Below are 12 gallium vacancies. For each one, SevenNet calculations at the SevenNet-l3i5 level give the defect formation energy and outward shift of the neighbours shown.

```
crystal	crystal structure	defect	defect formation energy (eV)	mean outward shift of neighbours (Å)
Ga2SiO5	Pnma	Ga vacancy (6-fold site), cell of 31 atoms	9.78	0.2
MgGa2O4	Imma	Ga vacancy (4-fold site), cell of 27 atoms	9.02	0.2
GaInO3	P6_3/mmc	Ga vacancy, cell of 29 atoms	8.88	0.2
AlGaInN3	P3m1	Ga vacancy (site 2 of 2), cell of 35 atoms	7.20	0.2
Ga2AsP	Cmm2	Ga vacancy (site 4 of 4), cell of 31 atoms	2.59	-0.2
Ti4AlGaC2	P-6m2	Ga vacancy, cell of 31 atoms	2.35	0.0
AlGa3AsP3	R3m	Ga vacancy (site 2 of 3), cell of 31 atoms	2.34	-0.3
AlGa2As3	I-4m2	Ga vacancy, cell of 53 atoms	2.04	-0.2
AlGaBAs3	P3m1	Ga vacancy, cell of 23 atoms	1.71	-0.3
Ga3InSb2As2	Amm2	Ga vacancy (site 1 of 2), cell of 31 atoms	1.34	-0.2
GaSe	–	Ga vacancy, sheet, cell of 35 atoms	0.97	-0.6
Al4Ga	C2/m	Ga vacancy, cell of 34 atoms	0.35	-0.1
```

Sort the table by defect formation energy, and the outward shift of the neighbours mostly increases along with it. Compare the Ga vacancy in AlGa3AsP3 and the Ga vacancy in Al4Ga: the defect formation energy is 2.34 eV for the Ga vacancy in AlGa3AsP3 and 0.35 eV for the Ga vacancy in Al4Ga, while the outward shift of the neighbours is -0.3 Å and -0.1 Å. So the Ga vacancy in AlGa3AsP3 has the higher defect formation energy but a smaller outward shift of the neighbours. If you average the defect formation energy over the 3 crystals that contain oxygen, you get 9.23 eV. For the remaining crystals you get 2.32 eV. The defect formation energy is highest for the Ga vacancy in Ga2SiO5, at 9.78 eV, and lowest for the Ga vacancy in Al4Ga, at 0.35 eV.